**Films that contain vanadium: mean nearest-neighbour distance, work function, surface energy and density of states near the Fermi level**

These are calculated values, not measured ones: mean nearest-neighbour distance, work function, surface energy and density of states near the Fermi level for 9 films that contain vanadium, computed with PBEsol using Quantum ESPRESSO.

\begin{tabular}{lrrrrrr}
\hline
crystal & crystal structure & film & mean nearest-neighbour distance (Å) & work function (eV) & surface energy (J/m²) & DOS within 0.2 eV of the Fermi level (states/eV per atom) \\
\hline
VS2(100) & rutile & 17.0 Å & 2.25 & 5.762 & 0.547 & 0.816 \\
ScVSi2Ge2(010) & Amm2 & 3.6 Å & 2.50 & 4.181 & 1.669 & 0.882 \\
NbV2Si6(001) & C222 & 6.4 Å & 2.50 & 4.289 & 2.462 & 0.983 \\
Ta4V(010) & Fmmm & 6.9 Å & 2.71 & 4.846 & 2.562 & 1.328 \\
NbVCO(11-20) & R3m & 6.1 Å & 1.98 & 3.714 & 2.608 & 0.606 \\
V2SiC(11-20) & R-3m & 5.7 Å & 2.08 & 3.938 & 2.659 & 0.834 \\
VNi2(001) & Immm & 11.3 Å & 2.47 & 5.001 & 3.107 & 1.192 \\
NbVC(11-20) & P3m1 & 7.5 Å & 2.01 & 3.491 & 3.346 & 0.768 \\
V2C(010) & Pbcn & 8.5 Å & 1.96 & 3.646 & 3.716 & 0.819 \\
\hline
\end{tabular}

Of all entries, V2C(010) has the highest surface energy (3.716 J/m²), while the surface energy of VS2(100) is lowest (0.547 J/m²). There is a tendency for the surface energy to be lower where the work function is larger. Compare VNi2(001) with ScVSi2Ge2(010): at 5.001 eV against 4.181 eV, the work function of VNi2(001) is larger, while its surface energy of 3.107 J/m² is higher than the 1.669 J/m² of ScVSi2Ge2(010). The mean surface energy is 3.082 J/m² among the 4 crystals that contain carbon and 2.069 J/m² among the others.